Crystals of space group Amm2: minimum direct gap and effective electron mass

Calculated values of minimum direct gap and effective electron mass are given for 14 crystals of space group Amm2. All calculations were carried out in SIESTA at the PBEsol level. Whether each of these crystals can actually be made is not established by such calculations, and some are known only on paper.

| crystal | minimum direct gap (eV) | electron mass (mₑ) |
|---|---|---|
| Sr2ZrTiO6 | 3.025 | 2.3 |
| KScZr2O6 | 3.699 | 1.4 |
| La2YScO6 | 3.564 | 0.9 |
| CaZr2PbO6 | 3.148 | 0.8 |
| Zr2HfSiO8 | 3.485 | 0.8 |
| BaTiO3 | 2.399 | 0.7 |
| BaZr2PbO6 | 3.701 | 0.6 |
| Ba2SrTi3O9 | 2.255 | 0.6 |
| BaSrHf2O6 | 2.957 | 0.6 |
| ScTaPb2O6 | 2.581 | 0.5 |
| Zr2SiSnO8 | 1.723 | 0.3 |
| SnH5CI3N2 | 0.557 | 0.2 |
| MgZn2CdO4 | 0.742 | 0.2 |
| Al4SbAs3 | 0.762 | 0.1 |

The minimum direct gap and the effective electron mass largely increase together: the larger the effective electron mass, the larger the minimum direct gap in most cases. An exception to this tendency is Sr2ZrTiO6: its effective electron mass is larger than that of BaZr2PbO6 (2.3 mₑ against 0.6 mₑ), yet its minimum direct gap is smaller (3.025 eV against 3.701 eV). The minimum direct gap ranges from 0.557 eV for SnH5CI3N2 to 3.701 eV for BaZr2PbO6.